**Calculated effective electron mass, band gap and volume per atom of crystals of four elements**

Calculations with r2SCAN+D3(BJ), run in the unnamed code, provide the effective electron mass, band gap and volume per atom of the 10 crystals of four elements listed below.

```
crystal     structure  electron mass (mₑ)  band gap (eV)  volume per atom (Å³)
ZnCd3TeSe3        R3m                0.10           1.09                  28.2
BaLuIO2          Cmcm                0.40           3.28                  24.4
BaScIO2          Cmcm                0.63           3.55                  24.0
Zn4Hg4SeS7       P3m1                0.10           0.51                  22.7
MgBiSbO6       P4_2nm                0.25           0.84                  11.8
H4SeCN2      P2_12_12                1.23           3.07                  11.7
La2AlGaO6        C2/m                0.70           4.39                  11.2
LaYAl2O6        I-42m                0.62           4.18                  10.4
LuYAl2O6         Imm2                0.79           5.14                   9.9
Na2Al3AgO6       C2/c                0.46           2.82                   9.7
```

Of all the entries, LuYAl2O6 shows the largest band gap (5.14 eV) and Zn4Hg4SeS7 the smallest (0.51 eV). As a rule, those crystals whose band gap is larger also have an effective electron mass that is larger.

An exception is LaYAl2O6 compared with H4SeCN2. Its band gap is larger: 4.18 eV versus 3.07 eV. Its effective electron mass is smaller: 0.62 mₑ versus 1.23 mₑ. Those 4 crystals in the table that contain aluminium average 4.13 eV in band gap, while the others average 2.06 eV. The calculations say nothing about whether all of these crystals can be prepared, and some of them have so far existed only on paper.